This table holds calculated values of the electron affinity, surface energy, band gap and ionisation energy for 8 films with (100) faces. All calculations used PBEsol and were run in VASP.

| crystal | crystal structure | film | electron affinity (eV) | surface energy (J/m²) | band gap (eV) | ionisation energy (eV) |
|---|---|---|---|---|---|---|
| MgSiN2(100) | Pna2_1 | 7.9 Å | 2.65 | 2.0 | 2.193 | 4.84 |
| ZrO2(100) | P4_2/nmc | 5.4 Å | 2.18 | 1.8 | 2.554 | 4.74 |
| TaNO(100) | C2/m | 18.6 Å | 4.71 | 1.1 | 2.150 | 6.86 |
| MgZn4S5(100) | I-4 | 4.3 Å | 4.19 | 0.8 | 2.172 | 6.36 |
| SiO2(100) | Pna2_1 | 5.1 Å | 2.79 | 0.7 | 5.650 | 8.42 |
| Ga2PN(100) | Pmn2_1 | 7.0 Å | 3.72 | 0.6 | 1.899 | 5.62 |
| Cd2PbS3(100) | Imm2 | 8.4 Å | 3.34 | 0.3 | 1.769 | 5.11 |
| CsRbSe(100) | P4/nmm | 11.5 Å | 1.61 | 0.2 | 1.615 | 3.23 |

In most cases, the crystal with the higher ionisation energy also has the larger electron affinity. Against the tendency, the electron affinity of SiO2(100) is smaller than that of MgZn4S5(100) (2.79 eV against 4.19 eV), even though SiO2(100) has the higher ionisation energy (8.42 eV against 6.36 eV).